Table of formation energy and band gap for crystals of three elements

GPAW was used to calculate the formation energy and band gap of 10 crystals of three elements with r2SCAN, and the results were entered in the table. Unlike the other columns, the mean atomic mass was derived from the formula rather than calculated.

| crystal | structure | formation energy (eV/atom) | band gap (eV) | mean atomic mass (u) |
|---|---|---|---|---|
| TiRu2Mo | P4/mmm | -0.31 | 0.000 | 86.5 |
| Li2InPd | F-43m | -0.52 | 0.000 | 58.8 |
| Si3Ge2C7 | Cm | 0.58 | 0.000 | 26.1 |
| CdSnP2 | Amm2 | -0.10 | 0.000 | 73.3 |
| WSiC2 | P-4m2 | 0.42 | 0.000 | 59.0 |
| MgCdSe2 | R-3m | -1.04 | 1.157 | 73.7 |
| Ca3ZnO4 | Pm-3m | -2.70 | 1.687 | 31.2 |
| NaSbO2 | C2/c | -1.63 | 1.734 | 44.2 |
| HfNiO3 | R3c | -2.68 | 2.751 | 57.0 |
| CsSn2Cl5 | I4/mcm | -1.47 | 3.317 | 68.4 |

The table showed a tendency for crystals of higher formation energy to have a smaller band gap. Compared with Ca3ZnO4, CsSn2Cl5 had a higher formation energy, -1.47 eV/atom against -2.70 eV/atom, but a larger band gap, 3.317 eV against 1.687 eV, contrary to the tendency. Divided into the 3 crystals that contain oxygen and the remaining ones, the table gave mean values of band gap of 2.057 eV and 0.639 eV.